In this example we look at 8 films with (110) faces that contain selenium. For each of them the table gives the band gap and mean nearest-neighbour distance, all calculated with PBEsol using GPAW.

```
crystal,crystal structure,film,band gap (eV),mean nearest-neighbour distance (Å)
BeSe(110),zinc blende,5.4 Å,1.7,2.1750
Ti3Sn3Se2S10(110),–,"8 Å, Se at the surface",0.6,2.4031
ZnSe2(110),Pa-3,6.6 Å,0.8,2.4337
Cd3SeS2(110),Cmc2_1,12.6 Å,1.5,2.5043
InAgSe2(110),I-42d,10.7 Å,0.9,2.5623
CdSe(110),–,"9 Å, Se at the surface",1.4,2.5836
Cs2PdPt2Se4(110),Fmmm,8.6 Å,0.0,2.6764
Pb3SeS2(110),I4/mmm,6.0 Å,1.3,2.6952
```

For these crystals, the mean nearest-neighbour distance varies without any clear link to the band gap.